# Crystals of space group Pnnm: calculated Poisson's ratio and maximum zone-centre phonon frequency without LO shift

For 16 crystals of space group Pnnm, the table shows the Poisson's ratio and maximum zone-centre phonon frequency without LO shift. These were obtained from PBEsol calculations in VASP 6.6.1.

```
crystal	Poisson's ratio	max. phonon at Γ, no LO shift (cm⁻¹)
OsSe2	0.249	308.8
CaI2	0.302	194.3
CdCl2	0.317	274.2
RuAs2	0.224	305.6
OsS2	0.229	517.1
AlS	0.276	493.9
RuP2	0.213	509.5
RuSb2	0.239	248.8
InS	0.249	317.9
SrCl2	0.245	229.8
AlGaCu2O4	0.321	773.3
FeTe2	0.204	277.6
MgCl2	0.249	318.6
CaCl2	0.261	246.4
InSe	0.255	222.9
CuSe2	0.339	261.6
```

Knowing the maximum zone-centre phonon frequency without LO shift of a crystal here says little about its Poisson's ratio. Along MgCl2 0.249, CaCl2 0.261, SrCl2 0.245, one element is replaced by the next one down its group. The Poisson's ratio follows no steady direction.